## Overview of densities of states near the Fermi level in crystals of space group P-3m1

This table collects calculated densities of states near the Fermi level for 9 crystals of space group P-3m1. The calculations used PW91 and were carried out in FLEUR. All structures had previously been relaxed with PBE. The mean atomic mass is computed from the formula and is not an output of the calculations.

```
crystal,DOS within 0.2 eV of the Fermi level (states/eV per atom),mean atomic mass (u)
Au3Bi2,0.48,202
Ag3Bi2,0.43,148
Cu3Bi2,0.41,122
CuAgSn2,0.36,102
In3Ni2,0.36,92
Hg3Bi2,0.31,204
Al3Cu2,0.27,42
CoNi2Si6,0.20,38
Hf2TiC3,0.15,73
```

Ranked by mean atomic mass, the crystals largely follow the same ranking in density of states near the Fermi level, but the match is not exact. Compare Hg3Bi2 and Cu3Bi2: the mean atomic mass is 204 u for Hg3Bi2 and 122 u for Cu3Bi2, so Hg3Bi2 has the higher mean atomic mass. Its density of states near the Fermi level is nevertheless lower, at 0.31 states/eV per atom against 0.41 states/eV per atom.